**Computed Poisson's ratio and minimum optical phonon frequency: crystals that contain nitrogen**

The table lists Poisson's ratio and minimum optical phonon frequency for 15 crystals that contain nitrogen, calculated with PET-OMat-S in UPET 0.3.1.

| crystal | structure | Poisson's ratio | min. optical phonon at Γ (cm⁻¹) |
|---|---|---|---|
| V2CN | P-6m2 | 0.342 | 277.9 |
| B4PN3 | P3m1 | 0.323 | 215.7 |
| Sc5AlN6 | P31m | 0.302 | 208.4 |
| TiNb3N2 | Imm2 | 0.351 | 138.8 |
| ZrHf2CN2 | Imm2 | 0.236 | 126.1 |
| ZrHf3N4 | Imm2 | 0.249 | 123.3 |
| NbMo3N4 | P-6m2 | 0.244 | 118.8 |
| Zr5TiN6 | Pmmm | 0.269 | 116.7 |
| Zr2TaN3 | P-3m1 | 0.312 | 106.5 |
| TaW5N6 | Pm | 0.320 | 95.4 |
| La3InN | Pm-3m | 0.238 | 78.8 |
| Ca6PbBiN2 | Fm-3m | 0.189 | 67.7 |
| Ti5C2N3 | P-6m2 | 0.313 | 65.6 |
| ZrTa2N3 | P-6m2 | 0.299 | 58.8 |
| Si2PbN4 | P2_1/m | 0.332 | 47.7 |

Of all entries, V2CN has the highest minimum optical phonon frequency, at 277.9 cm⁻¹, and Si2PbN4 the lowest, at 47.7 cm⁻¹. Across these crystals, the Poisson's ratio says little about the minimum optical phonon frequency. Similar Poisson's ratio, different minimum optical phonon frequency: B4PN3 has 0.323 and 215.7 cm⁻¹, TaW5N6 has 0.320 and 95.4 cm⁻¹.